### Data set: density and volume per atom of crystals that contain germanium

We calculate the density and volume per atom of 9 crystals that contain germanium with rev-vdW-DF2, running VASP, and collect the results in this table. The mean atomic mass column needs only the formula of each crystal, not a calculation.

```
crystal	structure	mean atomic mass (u)	density (g/cm³)	volume per atom (Å³)
Si4GeC3	Pmm2	28	3.329	13.8
Cu3GeO4	C2/m	41	5.492	12.4
CuGeO2	Cmc2_1	42	5.969	11.7
GeSnO2	Cm	56	5.599	16.6
GeSnO2	Imma	56	5.719	16.2
GeSn2C2	R3m	67	6.384	17.4
GeSn4C3	Pmm2	73	6.367	19.0
Tl2GeI3Cl3	R3m	108	5.495	32.5
Ge2Pb5C3	P3m1	122	8.629	23.4
```

At 8.629 g/cm³, the density of Ge2Pb5C3 is the highest in the table. Si4GeC3 sits at the other end with 3.329 g/cm³. The mean atomic mass and the density tend to rise together: a higher mean atomic mass usually comes with a higher density. Compare Tl2GeI3Cl3 with CuGeO2: Tl2GeI3Cl3 has a higher mean atomic mass (108 u against 42 u), and still its density is lower (5.495 g/cm³ against 5.969 g/cm³). Although its atoms are heavier, Tl2GeI3Cl3 is less dense than CuGeO2, because each atom takes up more room: 32.5 Å³ against 11.7 Å³.